Table of elastic constant C13 and bulk modulus for crystals of space group I-4

Using UPET with PET-OMat-S, we calculated the elastic constant C13 and bulk modulus of 12 crystals of space group I-4. The table summarises these values.

```
crystal     C13 (GPa)  bulk modulus (GPa)
LiAl2AgTe4         28                  34
Al5AsP4            59                  80
Si4SnC5           114                 186
Cd2SiSnP4          50                  63
LiIn2AgSe4         30                  36
LiIn2AgS4          36                  43
LiIn2AgTe4         23                  27
LiMnAsO4           45                  50
Si9C               66                  99
Zn2GeSnAs4         40                  54
LiPbBO4            54                  71
VCu4O4            102                 106
```

- Among these crystals, Si4SnC5 has the highest bulk modulus, at 186 GPa, and LiIn2AgTe4 the lowest bulk modulus, at 27 GPa.
- Crystals with a higher bulk modulus mostly have a higher elastic constant C13 as well, although this is a tendency rather than a strict rule.
- An exception appears with Zn2GeSnAs4 and LiMnAsO4. The elastic constant C13 of Zn2GeSnAs4 is lower (40 GPa, against 45 GPa for LiMnAsO4), even though Zn2GeSnAs4 has the higher bulk modulus (54 GPa, against 50 GPa).
- Averaged over the 3 crystals that contain silicon, the bulk modulus is 116 GPa, compared with 56 GPa for the remaining crystals.